**Distance to the site's neighbours and change in volume per atom computed for point defects in crystals that contain arsenic**

10 point defects in crystals that contain arsenic were calculated with PBEsol in VASP. The table gives their distance to the site's neighbours and change in volume per atom.

```
crystal     crystal structure                                                               defect  mean distance to neighbours (Å)  change in volume (%)
Hf2SiAs3                P-4m2                                                               25% Zr                           2.7898                  0.61
Nb2AsP                     Pc                                            W-doped, cell of 32 atoms                           2.5403                 -0.56
Li2NbAsO6                  R3                                            W-doped, cell of 40 atoms                           1.9508                  0.96
GaInAs2                   R3m                                            C-doped, cell of 28 atoms                           2.1375                 -4.56
AlIn3As2P2               Cmm2                                           Sn-doped, cell of 32 atoms                           2.6939                  1.50
Al3SbAs2                 Imm2                                           Te-doped, cell of 30 atoms                           2.7273                 -0.15
Al2SbAs                   R3m                                           Ga-doped, cell of 28 atoms                           2.5628                 -0.18
GaInAsP                 P-4m2  Mg-doped, +1.5% biaxial strain in the (001) plane, cell of 32 atoms                           2.5438                  0.87
AlGaInAs3                P3m1                                                               25% Zn                           2.4650                 -0.48
TaAs2                    C2/m                                                              8.33% P                           2.6516                 -0.86
```

Knowing the change in volume per atom of an entry says little about its distance to the site's neighbours in this table. Hf2SiAs3 with 25% Zr has the largest distance to the site's neighbours in the table, 2.7898 Å, and W-doped Li2NbAsO6 the smallest, 1.9508 Å.